Crystals of space group I4/mmm that contain palladium: maximum atomic spin moment and density of states near the Fermi level

The table below lists the maximum atomic spin moment and density of states near the Fermi level of 7 crystals of space group I4/mmm that contain palladium, calculated with r2SCAN in VASP 6.6.1. Geometries come from an earlier relaxation with PBE. The column of mean atomic mass derives from the chemical formula rather than from the calculations.

```json
[
  {"crystal": "Co2Pd", "mean atomic mass (u)": 75, "max. spin moment of an atom (μB)": 1.99, "DOS within 0.2 eV of the Fermi level (states/eV per atom)": 0.83},
  {"crystal": "Fe3Pd2", "mean atomic mass (u)": 76, "max. spin moment of an atom (μB)": 3.10, "DOS within 0.2 eV of the Fermi level (states/eV per atom)": 0.64},
  {"crystal": "Ni3Pd2", "mean atomic mass (u)": 78, "max. spin moment of an atom (μB)": 0.87, "DOS within 0.2 eV of the Fermi level (states/eV per atom)": 1.23},
  {"crystal": "Co3Pd2", "mean atomic mass (u)": 78, "max. spin moment of an atom (μB)": 2.09, "DOS within 0.2 eV of the Fermi level (states/eV per atom)": 0.80},
  {"crystal": "Fe2Pd3", "mean atomic mass (u)": 86, "max. spin moment of an atom (μB)": 3.40, "DOS within 0.2 eV of the Fermi level (states/eV per atom)": 0.79},
  {"crystal": "SmZn2Pd2", "mean atomic mass (u)": 99, "max. spin moment of an atom (μB)": 5.42, "DOS within 0.2 eV of the Fermi level (states/eV per atom)": 0.98},
  {"crystal": "Fe2Pd3Pt2", "mean atomic mass (u)": 117, "max. spin moment of an atom (μB)": 3.14, "DOS within 0.2 eV of the Fermi level (states/eV per atom)": 1.01}
]
```

Among these crystals, the largest maximum atomic spin moment belongs to SmZn2Pd2, at 5.42 μB, and the smallest to Ni3Pd2, at 0.87 μB. Crystals with a higher mean atomic mass mostly have a larger maximum atomic spin moment as well. This does not hold for Ni3Pd2 and Fe3Pd2. The mean atomic mass of Ni3Pd2 is higher (78 u against 76 u), while its maximum atomic spin moment is smaller (0.87 μB against 3.10 μB).